Calculated minimum optical phonon frequency, maximum zone-centre phonon frequency without LO shift and mean nearest-neighbour distance of crystals of space group P3_221

For 6 crystals of space group P3_221, I calculated the minimum optical phonon frequency, maximum zone-centre phonon frequency without LO shift and mean nearest-neighbour distance with PET-OMAD-S as implemented in UPET 0.3.1. The results are collected in the following table.

```
crystal  min. optical phonon at Γ (cm⁻¹)  max. phonon at Γ, no LO shift (cm⁻¹)  mean nearest-neighbour distance (Å)
Se                                   114                                 198.2                               2.4402
TiO2                                  32                                 966.9                               1.8050
SiS2                                  64                                 536.8                               2.1439
HgTe                                  17                                 168.7                               2.7410
Te                                    81                                 133.1                               2.9437
S                                    123                                 450.0                               2.0759
```

Crystals with a higher maximum zone-centre phonon frequency without LO shift tend to have a smaller mean nearest-neighbour distance, although the trend is not without exceptions. This does not hold for SiS2 and S. Although the maximum zone-centre phonon frequency without LO shift of SiS2 is higher (536.8 cm⁻¹ compared with 450.0 cm⁻¹), its mean nearest-neighbour distance of 2.1439 Å is larger than the 2.0759 Å of S.